**Table of elastic constant C12, shear modulus, lattice parameter a and transverse speed of sound for crystals with the Heusler structure**

Listed below are the calculated elastic constant C12, shear modulus, lattice parameter a and transverse speed of sound of 17 crystals with the Heusler structure. All values come from PET-MAD-S 1.6 calculations carried out in UPET 0.3.1.

| crystal | C12 (GPa) | shear modulus (GPa) | a (Å) | transverse speed of sound (km/s) |
|---|---|---|---|---|
| Al2CoRu | 125.96 | 127 | 5.8220 | 4.200 |
| AlCuRu2 | 79.36 | 84 | 5.9229 | 2.994 |
| AlRu2Mo | 167.75 | 86 | 6.0974 | 3.010 |
| IrWGe2 | 158.83 | 58 | 6.1489 | 1.970 |
| NbAgRu2 | 190.07 | 60 | 6.2247 | 2.320 |
| TiTaRu2 | 117.14 | 85 | 6.2495 | 2.685 |
| TiNbRu2 | 97.74 | 88 | 6.2633 | 3.090 |
| TaWMo2 | 132.69 | 97 | 6.3874 | 2.614 |
| TiNbMo2 | 116.18 | 39 | 6.4151 | 2.165 |
| TaNbMo2 | 102.83 | 73 | 6.4545 | 2.527 |
| LiIn2Rh | 85.12 | 39 | 6.4581 | 2.163 |
| LiIn2Ir | 96.88 | 42 | 6.4757 | 2.013 |
| TiTaNb2 | 115.01 | 20 | 6.5917 | 1.424 |
| Ca2AuP | 20.05 | 31 | 7.1175 | 2.323 |
| LaZnHg2 | 61.45 | 5 | 7.2148 | 0.660 |
| Sr2AuP | 15.48 | 28 | 7.5002 | 2.113 |
| Ba2AuP | 19.53 | 22 | 7.8771 | 1.806 |

- Among these crystals, the shear modulus of Al2CoRu is the highest, at 127 GPa. That of LaZnHg2 is the lowest, at 5 GPa.
- Crystals with a higher transverse speed of sound tend to have a higher shear modulus as well.
- The tendency does not hold for every pair. For Ca2AuP, the transverse speed of sound is higher than for IrWGe2 (2.323 km/s and 1.970 km/s), but the shear modulus is lower (31 GPa and 58 GPa).
- For the 3 crystals that contain aluminium, the shear modulus averages 99 GPa. The other crystals average 49 GPa.